### Computed minimum direct gap, electron affinity and ionisation energy for films that contain oxygen

The table covers 14 films that contain oxygen. Each row gives the minimum direct gap, electron affinity and ionisation energy as calculated with LDA in GPAW. Before these calculations, the structures had been relaxed with PBEsol.

| crystal | crystal structure | film | minimum direct gap (eV) | electron affinity (eV) | ionisation energy (eV) |
|---|---|---|---|---|---|
| LiGaO2(001) | P4_12_12 | 6.4 Å | 2.632 | 4.054 | 6.69 |
| SiGeN2O(010) | Cc | 5.6 Å | 2.244 | 4.301 | 6.46 |
| CaMgO4(001) | P2_1/c | 10.3 Å | 3.170 | 1.853 | 4.89 |
| K3Se2Cl3O7(010) | – | 8 Å, Se at the surface | 2.333 | 3.649 | 5.96 |
| SrSb2O6(10-11) | P-31m | 7.0 Å | 2.095 | 4.844 | 6.91 |
| ZnSiO3(100) | C2/m | 11.8 Å | 1.411 | 5.359 | 6.76 |
| ZrO2(100) | – | 9 Å, Zr at the surface | 3.029 | 2.489 | 5.47 |
| Zr3S2O4(001) | – | 8 Å, S at the surface | 1.597 | 5.480 | 6.85 |
| AlGaO3(100) | C2/m | 5.9 Å | 3.080 | 4.543 | 7.60 |
| Ta2O5(001) | C2/c | 13.4 Å | 2.730 | 6.077 | 8.72 |
| AgBiO2(010) | C2/m | 7.1 Å | 1.656 | 3.519 | 5.17 |
| SiGeO4(110) | C222_1 | 15.0 Å | 4.177 | 4.418 | 8.55 |
| ZrTiPb2O6(010) | Amm2 | 16.0 Å | 2.331 | 3.439 | 5.76 |
| MgO(10-10) | wurtzite | 11.4 Å | 3.008 | 2.909 | 5.77 |

CaMgO4(001) sits at the low end with an electron affinity of 1.853 eV, and Ta2O5(001) at the high end with 6.077 eV. There is a tendency for the ionisation energy to be higher where the electron affinity is larger. The trend breaks for ZnSiO3(100) and SiGeO4(110). Although ZnSiO3(100) has the larger electron affinity of the two (5.359 eV and 4.418 eV), its ionisation energy is lower, at 6.76 eV against 8.55 eV. The same happens with Zr3S2O4(001) and AlGaO3(100). Although Zr3S2O4(001) has the larger electron affinity, 5.480 eV against 4.543 eV, its ionisation energy of 6.85 eV is lower than that of AlGaO3(100), which is 7.60 eV.